For 10 crystals of space group Cm, the mean nearest-neighbour distance and density given in the table were obtained from EAM calculations performed with LAMMPS. The mean atomic mass given in the table follows from the composition alone and does not depend on the calculations.

| crystal | mean atomic mass (u) | mean nearest-neighbour distance (Å) | density (g/cm³) |
|---|---|---|---|
| AlFe3Co | 51 | 2.47 | 6.9 |
| AlNiCu3 | 55 | 2.55 | 7.3 |
| Fe2CoNi | 57 | 2.51 | 8.4 |
| Fe3Co2Ni2 | 58 | 2.45 | 8.4 |
| Co4NiCu | 60 | 2.50 | 8.8 |
| Co5Cu | 60 | 2.50 | 8.8 |
| FeCo4Pd | 66 | 2.50 | 9.3 |
| NiCu4Ag3 | 80 | 2.61 | 9.4 |
| FePd5 | 98 | 2.68 | 11.4 |
| NiAuPdPt | 139 | 2.69 | 16.0 |

The density ranges from 6.9 g/cm³ for AlFe3Co to 16.0 g/cm³ for NiAuPdPt. The mean atomic mass and the density tend to increase together, so that crystals whose mean atomic mass is higher mostly show a higher density. The density equals the mean atomic mass divided by the volume per atom. With the mass in u and the volume in Å³, multiplying the quotient by 1.6605 gives the density in g/cm³. Averaged over the 3 crystals that contain palladium, the density is 12.2 g/cm³, compared with 8.3 g/cm³ for the others.